## Point defects in crystals that contain tin and their density of states near the Fermi level, outward shift of the neighbours and defect formation energy

Calculations with PBEsol in VASP 6.6.1 provide the density of states near the Fermi level, outward shift of the neighbours and defect formation energy of 11 point defects in crystals that contain tin, which are given in the table below.

```
crystal     crystal structure                                                       defect  DOS within 0.4 eV of the Fermi level (states/eV per atom)  mean outward shift of neighbours (Å)  defect formation energy (eV)
Si7Sn                    P3m1                   Si vacancy (site 6 of 7), cell of 31 atoms                                                      0.174                                -0.577                           0.9
SiGe2Sn3                 P3m1         Ge vacancy (next to 1 Ge and 3 Sn), cell of 23 atoms                                                      0.302                                -0.452                           1.3
LiLaSnP2                 Pmmm                                  P vacancy, cell of 29 atoms                                                      0.361                                -0.321                           1.1
Na2AuSn                 F-43m  Au-on-Na antisite (next to 4 Na and 4 Sn), cell of 32 atoms                                                      0.313                                -0.133                          -0.2
Si4GeSnC4                 R3m                    C vacancy (site 2 of 4), cell of 29 atoms                                                      0.264                                -0.044                           2.9
InAg6Sn                P4/mmm                          In-on-Sn antisite, cell of 32 atoms                                                      0.312                                -0.010                          -0.2
TiFe2Sn               Heusler                          Sn-on-Ti antisite, cell of 32 atoms                                                      0.524                                 0.014                           2.3
Ni4CuAgSn2               R-3m                                 Cu vacancy, cell of 31 atoms                                                      0.550                                 0.020                           1.1
Si4GeSn3                 P3m1            Ge-on-Si antisite (site 3 of 4), cell of 32 atoms                                                      0.061                                 0.038                          -0.1
Cu2SnBi                 P-6m2                          Bi-on-Sn antisite, cell of 32 atoms                                                      0.366                                 0.050                           0.2
Si5Ge2SnC4                 Cm            Sn-on-Si antisite (site 1 of 5), cell of 24 atoms                                                      0.198                                 0.207                           0.6
```

The Cu vacancy in Ni4CuAgSn2 shows the highest density of states near the Fermi level in the table (0.550 states/eV per atom), while the lowest belongs to the Ge-on-Si antisite in Si4GeSn3 (0.061 states/eV per atom). For this set, the defect formation energy and the density of states near the Fermi level appear to be unrelated. Separating the 5 crystals that contain silicon from the others gives mean densities of states near the Fermi level of 0.200 states/eV per atom and 0.404 states/eV per atom, respectively. All defects considered are neutral. Their energies are given for atoms exchanged with the pure elements.